This table lists the band gap, ionisation energy and electron affinity of 12 films that contain antimony, calculated with PBEsol in PySCF 2.15.1. Structural relaxation was carried out separately, with PBE, before the properties were computed.

| crystal | crystal structure | film | band gap (eV) | ionisation energy (eV) | electron affinity (eV) |
|---|---|---|---|---|---|
| Al5SbAs3P(010) | Imm2 | 4.1 Å | 1.29 | 4.980 | 3.7 |
| AlBSbAs(11-20) | R3m | 3.9 Å | 1.26 | 5.356 | 4.1 |
| AlIn4Sb3As2(11-20) | R3m | 4.5 Å | 1.25 | 5.048 | 3.8 |
| InAlSb2(11-20) | R3m | 4.5 Å | 1.18 | 5.026 | 3.8 |
| KSbSe2(001) | P2/c | 18.8 Å | 0.97 | 4.966 | 4.0 |
| AlGa2SbP2(100) | I-4m2 | 4.1 Å | 0.89 | 4.840 | 3.9 |
| In3SbAsP(100) | – | 9 Å, As at the surface | 0.52 | 4.722 | 4.2 |
| Al2SbAs(11-20) | R3m | 10.6 Å | 0.47 | 4.892 | 4.4 |
| Al3SbAs2(110) | – | 12 Å, Sb at the surface | 0.47 | 4.714 | 4.2 |
| InSb(110) | zinc blende | 11.7 Å | 0.46 | 4.473 | 4.0 |
| Al5Sb2As3(110) | – | 10 Å, Sb at the surface | 0.21 | 4.683 | 4.5 |
| In6BiSb2AsP2(100) | – | 9 Å, Bi at the surface | 0.19 | 4.250 | 4.1 |

In general, a higher ionisation energy is accompanied by a larger band gap, with some exceptions. The tendency does not hold for AlIn4Sb3As2(11-20) and Al5SbAs3P(010). Although the ionisation energy of AlIn4Sb3As2(11-20) is higher (5.048 eV compared with 4.980 eV), its band gap, 1.25 eV, is smaller than that of Al5SbAs3P(010), 1.29 eV. Al5SbAs3P(010) shows the largest band gap in the set, 1.29 eV, while In6BiSb2AsP2(100) shows the smallest, 0.19 eV.